In this example we consider 11 films that contain niobium. For each of them the surface energy and work function were calculated at the PBEsol level using the unnamed plane-wave code, and the results are collected in the following table.

```
crystal          crystal structure    film  surface energy (J/m²)  work function (eV)
NbWCN(11-20)                  P3m1   8.7 Å                  3.550                 4.4
TaNb3C4(11-20)                R-3m   7.9 Å                  3.515                 3.9
TiNbCN(11-20)                  R3m   6.1 Å                  3.183                 3.8
Nb8In(100)                  I4/mmm  14.7 Å                  2.728                 4.0
NbNi4P2(001)              P4_2/mnm   7.0 Å                  2.342                 4.8
Nb2SbC(11-20)             P6_3/mmc   8.3 Å                  2.125                 4.1
TaNbC2(110)                 P4/mmm   4.5 Å                  1.944                 3.4
TiTa2Nb2N5(100)               C2/m   3.5 Å                  1.934                 3.5
Nb4CN2(100)                  I-4m2  10.9 Å                  1.841                 3.5
HfTaNbC3(010)                 Imm2   9.0 Å                  1.746                 3.6
TiTa2NbO8(010)                Imm2   3.4 Å                  1.132                 5.1
```

The surface energy ranges from 1.132 J/m² for TiTa2NbO8(010) to 3.550 J/m² for NbWCN(11-20). If we compare surface energy and work function, no consistent pattern emerges in this set.